## Table of point defects in crystals that contain nitrogen with distance to the site's neighbours and change in volume per atom

The table below lists the distance to the site's neighbours and change in volume per atom of 12 point defects in crystals that contain nitrogen, all calculated with PBEsol in VASP.

```
crystal     crystal structure                      defect  mean distance to neighbours (Å)  change in volume (%)
LuYN2                   P-3m1                     16.7% S                            2.724                   6.5
GaIn3As2N2              P-4m2                      25% Sn                            2.699                   3.0
YSc2In2N5                 R3m                    16.7% Zr                            2.247                   0.3
Sc3AlN4                  Cmmm                     6.25% C                            2.207                   0.8
Ti4AlN3              P6_3/mmc                     5.56% O                            2.185                   0.2
Ge3N4                   Fd-3m                    8.33% In                            2.068                   3.4
AlN                 rock salt                     12.5% C                            2.039                   2.1
B2PN                     P3m1                    11.1% Ge                            1.959                   0.5
Al3Ga5N8                 P3m1                    16.7% Mn                            1.954                   0.5
Ga2PN                    P3m1  Al-doped, cell of 36 atoms                            1.878                  −0.1
Si2GeN4                    Pm   B-doped, cell of 28 atoms                            1.614                  −3.7
GaB4N5                    R3m                     6.67% C                            1.551                   0.2
```

- Distance to the site's neighbours and change in volume per atom broadly move in the same direction in this set: a larger distance to the site's neighbours tends to come with a larger change in volume per atom.
- For YSc2In2N5 with 16.7% Zr and AlN with 12.5% C, the distance to the site's neighbours is 2.247 Å and 2.039 Å, and the change in volume per atom is 0.3 % and 2.1 %. Here the crystal with the larger distance to the site's neighbours has the smaller change in volume per atom, against the tendency.
- Of all the entries, GaB4N5 with 6.67% C has the smallest distance to the site's neighbours (1.551 Å), while LuYN2 with 16.7% S has the largest (2.724 Å).